Using GPAW at the HSE06@PBE level, I obtained the minimum direct gaps of 11 crystals that contain iodine, as listed below. All structures were first relaxed with r2SCAN+D3(BJ), and I used them as they were. I obtained the mean atomic mass from the formula of each crystal, not from the calculations.

```
crystal  structure  minimum direct gap (eV)  mean atomic mass (u)
PbI2        P6_3mc                      2.9                   154
Hg2ICl        I4mm                      3.3                   141
BiSbI6        P312                      2.5                   137
BaI2         P-62m                      3.9                   130
BaI2     CdI2 type                      4.8                   130
LaI3           R-3                      4.9                   130
CdI2        P6_3mc                      3.2                   122
YSbI6           R3                      3.4                   122
Cd2I3Cl       R-3m                      2.8                   107
SiI3          C2/m                      3.7                   102
SbSI          Pnma                      2.4                    94
```

I looked for a connection between the minimum direct gap and the mean atomic mass but see none that is clear. Averaged over the 3 crystals that contain antimony, the minimum direct gap is 2.8 eV. The remaining crystals average 3.7 eV. I find the largest minimum direct gap for LaI3 (4.9 eV) and the smallest for SbSI (2.4 eV).